Listed below are 10 crystals of space group I4_1/a that contain oxygen together with their formation energy and band gap, as calculated in VASP 6.6.1 at the HSE06 level. Bear in mind that the mean atomic mass is a property of the formula alone and not an output of the calculations.

| crystal | mean atomic mass (u) | formation energy (eV/atom) | band gap (eV) |
|---|---|---|---|
| RbReO4 | 55.9 | -1.783 | 5.880 |
| ZrGeO4 | 38.0 | -2.723 | 5.849 |
| LuVO4 | 48.3 | -3.102 | 4.331 |
| CaWO4 | 48.0 | -2.669 | 5.820 |
| BaMoO4 | 49.5 | -2.625 | 5.742 |
| LuNbO4 | 55.3 | -3.314 | 5.491 |
| ZrSnO4 | 45.7 | -2.608 | 5.094 |
| YVO4 | 34.0 | -3.163 | 4.529 |
| YNbO4 | 41.0 | -3.370 | 5.576 |
| NbBiO4 | 61.0 | -2.176 | 4.137 |

The band gap ranges from 4.137 eV for NbBiO4 up to 5.880 eV for RbReO4. The formation energy and the band gap show no obvious connection across these crystals.